## Table of volume per atom and formation energy for crystals of four elements

The following table gives volume per atom and formation energy for 12 crystals of four elements, as calculated by VASP 6.6.1 at the PBEsol level.

```
crystal              volume per atom (Å³)  formation energy (eV/atom)
ZrTiGe2O8 (I-4)                     9.907                       -2.52
CaSc2HfO6 (P4/mmm)                 12.210                       -2.90
TaNbGeO6 (P4_2nm)                  12.222                       -2.41
Ti2CoPtSi2 (P2_1/m)                13.568                       -0.98
TaIr2MoSi2 (Pmc2_1)                14.308                       -0.71
BaScIr6Si4 (P6/mmm)                16.433                       -0.69
Zr2HfTa5Si4 (Cmm2)                 16.710                       -0.67
GaIn2Sb3N6 (Cm)                    16.951                        0.23
SrCa3As2H2 (Fmmm)                  22.414                       -0.89
Y6AlGaC2 (P4/mmm)                  22.415                       -0.49
Sc2InAs2P (P-6m2)                  26.265                       -0.51
MgCdSn2Sb4 (I-4)                   34.347                       -0.04
```

The highest formation energy in the table is that of GaIn2Sb3N6 (0.23 eV/atom), the lowest that of CaSc2HfO6 (-2.90 eV/atom). Crystals with a higher formation energy tend to have a larger volume per atom. GaIn2Sb3N6 departs from the tendency relative to Sc2InAs2P: formation energy 0.23 eV/atom against -0.51 eV/atom, volume per atom 16.951 Å³ against 26.265 Å³. Its volume per atom is thus smaller although its formation energy is higher. A further exception is BaScIr6Si4, which has the higher formation energy (-0.69 eV/atom against -0.89 eV/atom for SrCa3As2H2), yet its volume per atom is smaller than that of SrCa3As2H2 (16.433 Å³ against 22.414 Å³). The 3 crystals that contain oxygen have a mean formation energy of -2.61 eV/atom. For the others, the mean is -0.53 eV/atom.